**Comparison of crystals that contain germanium by formation energy and volume per atom**

For 9 crystals that contain germanium, the formation energy and volume per atom given below were calculated with PBE in VASP. The mean atomic mass is independent of the calculations, being determined by the formula. Densities from PBE are usually slightly too low, as its volumes are slightly larger than measured.

```
crystal       structure  formation energy (eV/atom)  mean atomic mass (u)  volume per atom (Å³)
RhGe          NiAs type                       -0.46                 87.77                 16.22
Hf4Ni4Ge7        I4/mmm                       -0.55                 97.14                 15.36
Nd3Ni4Si2Ge2       Immm                       -0.63                 78.99                 17.77
VW2Ge6             C2/m                       -0.01                 94.93                 15.28
TbHoCoGe2          C2/m                       -0.75                105.61                 19.82
TaRuGe           P4/nmm                       -0.14                118.22                 16.22
Pr2Ni3Ge5          Ibam                       -0.66                 82.10                 17.56
NdNi2GeC           Cmcm                       -0.35                 69.25                 14.74
NiRu3Si2Ge         Pnma                       -0.44                 70.10                 12.89
```

Crystals with a larger volume per atom tend to have a lower formation energy. One departure from this trend concerns VW2Ge6 and NiRu3Si2Ge. Although the volume per atom of VW2Ge6 is larger (15.28 Å³ versus 12.89 Å³), its formation energy is higher (-0.01 eV/atom versus -0.44 eV/atom).